For 16 crystals of space group P3m1 that contain sulfur I calculated the effective hole mass and lattice parameter a with PBE+D3(BJ), using VASP 6.6.1. The results are in the table below. I can't tell from these calculations whether all of the crystals can be made. Some of them have so far only been described on paper.

| crystal | hole mass (mₑ) | a (Å) |
|---|---|---|
| W3MoSeS7 | 0.85 | 3.1670 |
| Mo4Se3S5 | 0.94 | 3.1946 |
| Mo2TeS3 | 0.92 | 3.2304 |
| W2Mo2TeSe6S | 1.15 | 3.2882 |
| Mo2TeSe2S | 1.00 | 3.2963 |
| WMoTe2SeS | 1.00 | 3.3527 |
| Hf5SeS9 | 0.30 | 3.6104 |
| HfSn2SeS5 | 0.53 | 3.6700 |
| Ga8Se5S3 | 0.28 | 3.7050 |
| Al8Se7S | 0.44 | 3.7087 |
| Al8Te2Se3S3 | 0.31 | 3.7480 |
| ZrSn3Se6S2 | 0.57 | 3.7778 |
| Sn2Se3S | 0.70 | 3.7970 |
| Al6In2Te2Se3S3 | 0.67 | 3.8292 |
| In4SeS3 | 0.23 | 3.9171 |
| ZnHgS2 | 0.20 | 3.9601 |

I see a general tendency for a larger lattice parameter a to go with a smaller effective hole mass. One exception is Sn2Se3S: its lattice parameter a is larger than that of Hf5SeS9 (3.7970 Å against 3.6104 Å), yet its effective hole mass is larger (0.70 mₑ against 0.30 mₑ). I also found Al6In2Te2Se3S3 and Ga8Se5S3 going against it. With 3.8292 Å against 3.7050 Å, Al6In2Te2Se3S3 has a larger lattice parameter a than Ga8Se5S3, while its effective hole mass of 0.67 mₑ is larger than that of Ga8Se5S3, which is 0.28 mₑ. The 6 crystals that contain molybdenum have a mean lattice parameter a of 3.2549 Å. The others average 3.7723 Å.